Below are minimum direct gap and effective electron mass of 7 crystals that contain bismuth. The values come from PBEsol+D3 calculations run in GPAW. All structures were relaxed with r2SCAN+D3(BJ) before these calculations. Mean atomic mass follows directly from composition and needs no calculation.

<table>
<tr><th>crystal</th><th>structure</th><th>minimum direct gap (eV)</th><th>electron mass (mₑ)</th><th>mean atomic mass (u)</th></tr>
<tr><td>Bi3SbTe6</td><td>Cm</td><td>0.3</td><td>0.1</td><td>151.43</td></tr>
<tr><td>BiSbTeSe2</td><td>R3m</td><td>0.5</td><td>0.1</td><td>123.26</td></tr>
<tr><td>BiTeBr</td><td>Pnma</td><td>1.1</td><td>0.3</td><td>138.83</td></tr>
<tr><td>BiTeI</td><td>P6_3mc</td><td>1.2</td><td>0.3</td><td>154.49</td></tr>
<tr><td>BiSeBr</td><td>Pnma</td><td>1.5</td><td>0.3</td><td>122.62</td></tr>
<tr><td>BiSBr</td><td>Pnma</td><td>1.9</td><td>0.4</td><td>106.98</td></tr>
<tr><td>BiBrO</td><td>Pnma</td><td>2.8</td><td>0.6</td><td>101.63</td></tr>
</table>

In most pairs of crystals, the one with the larger minimum direct gap also has the larger effective electron mass. Averaged over the 4 crystals that contain tellurium, minimum direct gap is 0.8 eV. Over the remaining crystals it is 2.1 eV. Down the group, minimum direct gap falls at each step: BiSBr 1.9 eV, BiSeBr 1.5 eV, BiTeBr 1.1 eV.